## Calculated minimum direct gap, electron affinity and ionisation energy of films with (11-20) faces that contain tellurium

For 7 films with (11-20) faces that contain tellurium, we worked out the minimum direct gap, electron affinity and ionisation energy. The method was HSE03, and the program was VASP 6.6.1. The table shows the values. Before these calculations, the structures had been relaxed with a different method, PBE.

\begin{tabular}{lrrrrr}
\hline
crystal & crystal structure & film & minimum direct gap (eV) & electron affinity (eV) & ionisation energy (eV) \\
\hline
Sn2TeSe(11-20) & R-3m & 8.8 Å & 1.06 & 3.824 & 4.8 \\
SnPb2TeS2(11-20) & P3m1 & 4.3 Å & 1.88 & 3.187 & 4.9 \\
Pb5TeS4(11-20) & R-3m & 8.6 Å & 1.75 & 3.268 & 5.0 \\
ScCuTe2(11-20) & P3m1 & 8.5 Å & 1.71 & 3.746 & 5.4 \\
CdHgTeSe(11-20) & – & 9 Å, Te at the surface & 1.72 & 4.073 & 5.8 \\
ZnCdTeSe(11-20) & P3m1 & 8.7 Å & 2.12 & 3.757 & 5.9 \\
Cd2TeS(11-20) & – & 8 Å, Te at the surface & 2.48 & 3.643 & 6.1 \\
\hline
\end{tabular}

The minimum direct gap is largest for Cd2TeS(11-20), at 2.48 eV. It is smallest for Sn2TeSe(11-20), at 1.06 eV. In most cases, a larger minimum direct gap goes with a higher ionisation energy. There may be exceptions. Compare SnPb2TeS2(11-20) with ScCuTe2(11-20). The minimum direct gap is larger for SnPb2TeS2(11-20) (1.88 eV) than for ScCuTe2(11-20) (1.71 eV). But the ionisation energy of SnPb2TeS2(11-20) (4.9 eV) is lower than that of ScCuTe2(11-20) (5.4 eV). The mean minimum direct gap is 2.11 eV for the 3 crystals that contain cadmium. It is 1.60 eV for the other crystals.